# Computed mean nearest-neighbour distance, band gap, density and effective electron mass: crystals of space group Cm

r2SCAN calculations in the unnamed code give the mean nearest-neighbour distance, band gap, density and effective electron mass shown below for 9 crystals of space group Cm.

| crystal | mean nearest-neighbour distance (Å) | band gap (eV) | density (g/cm³) | electron mass (mₑ) |
|---|---|---|---|---|
| CuAg2Se2C3SN3 | 1.5485 | 2.2 | 3.4 | 0.5 |
| Mg4ZnHgSe2S4 | 2.4501 | 2.0 | 3.8 | 0.2 |
| Mg2Zn4Te3S3 | 2.4485 | 1.2 | 4.3 | 0.2 |
| Ga4Te2Se3S | 2.4140 | 2.1 | 4.7 | 0.4 |
| MgInAgSe3 | 2.5756 | 0.7 | 4.9 | 0.1 |
| YAlGa2O6 | 1.8892 | 3.7 | 5.1 | 0.3 |
| Al2GaInN4 | 1.9272 | 2.4 | 5.2 | 0.2 |
| Sn4Se5S3 | 2.6418 | 0.7 | 5.2 | 0.4 |
| Mg2ZnCd3O6 | 2.0342 | 0.8 | 5.4 | 0.2 |

Where the mean nearest-neighbour distance is larger, the band gap is usually smaller. One case against the tendency is Mg4ZnHgSe2S4 versus Mg2ZnCd3O6: mean nearest-neighbour distance 2.4501 Å against 2.0342 Å, but band gap 2.0 eV against 0.8 eV, so the band gap of Mg4ZnHgSe2S4 is larger. Values of mean nearest-neighbour distance run from 1.5485 Å (CuAg2Se2C3SN3) up to 2.6418 Å (Sn4Se5S3).